Point defects in crystals that contain titanium, substitution energy and density of states near the Fermi level

For 12 point defects in crystals that contain titanium, the table gives the substitution energy and density of states near the Fermi level as calculated with r2SCAN+D3(BJ) in VASP.

```
crystal     crystal structure                      defect  substitution energy (eV)  DOS within 0.4 eV of the Fermi level (states/eV per atom)
TiTe2               CdI2 type  Sb-doped, cell of 27 atoms                      2.77                                                       0.42
ZrTiTe4                  P2/m  Bi-doped, cell of 24 atoms                      1.54                                                       0.40
ZrTiSe4                  P2/m  Cl-doped, cell of 24 atoms                     -0.91                                                       0.37
TiNb2PtS8                P3m1  Zr-doped, cell of 48 atoms                     -1.56                                                       0.34
Zr3TiTe7Se               P3m1   P-doped, cell of 36 atoms                      0.77                                                       0.34
TiMoSe2S2                P3m1  Br-doped, cell of 24 atoms                     -0.14                                                       0.31
TiSe2               CdI2 type  Cd-doped, cell of 27 atoms                      4.07                                                       0.29
TiMoSeS3                 P3m1  Bi-doped, cell of 24 atoms                      5.46                                                       0.26
TiPtTe2Se2                 Pm   S-doped, cell of 24 atoms                     -0.31                                                       0.26
HfTiSe2S2                P2/m  Al-doped, cell of 24 atoms                      2.11                                                       0.21
TiMoS4                    R3m   P-doped, cell of 24 atoms                      2.39                                                       0.18
TiPt3Se7S                  Pm  Te-doped, cell of 24 atoms                      0.25                                                       0.15
```

- In this table, the density of states near the Fermi level and the substitution energy show no clear relation.
- The 6 crystals that contain sulfur have a mean density of states near the Fermi level of 0.24 states/eV per atom. The others have a mean of 0.35 states/eV per atom.
- Highest value of density of states near the Fermi level: Sb-doped TiTe2, 0.42 states/eV per atom. Lowest value: Te-doped TiPt3Se7S, 0.15 states/eV per atom.

Defect energies are for neutral defects, with atoms exchanged with the pure elements.